The following table contains calculated density and mean nearest-neighbour distance for 13 elemental crystals. The calculations were done with MS2 in VASP 6.6.1.

| crystal | structure | density (g/cm³) | mean nearest-neighbour distance (Å) |
|---|---|---|---|
| Ge | diamond | 5.346 | 2.45 |
| Rh | fcc | 12.522 | 2.68 |
| Pt | Cmcm | 21.580 | 2.70 |
| Pt | fcc | 21.762 | 2.76 |
| Ti | bcc | 4.681 | 2.80 |
| As | bcc | 6.971 | 2.85 |
| Cd | hcp | 8.792 | 2.95 |
| Sn | Pm-3m | 7.131 | 3.02 |
| Bi | R-3m | 10.192 | 3.08 |
| Pb | I4_1/amd | 11.191 | 3.18 |
| Sc | bcc | 2.962 | 3.20 |
| Sb | bcc | 7.917 | 3.21 |
| Pb | fcc | 11.530 | 3.48 |

- Pb (fcc) has the largest mean nearest-neighbour distance in the table, at 3.48 Å, while the smallest mean nearest-neighbour distance, 2.45 Å, belongs to Ge.
- For these crystals, knowing the mean nearest-neighbour distance says little about the density.
- For Pt (fcc) and Ti I obtain nearly equal mean nearest-neighbour distances (2.76 Å and 2.80 Å) but distinctly different densities, namely 21.762 g/cm³ and 4.681 g/cm³.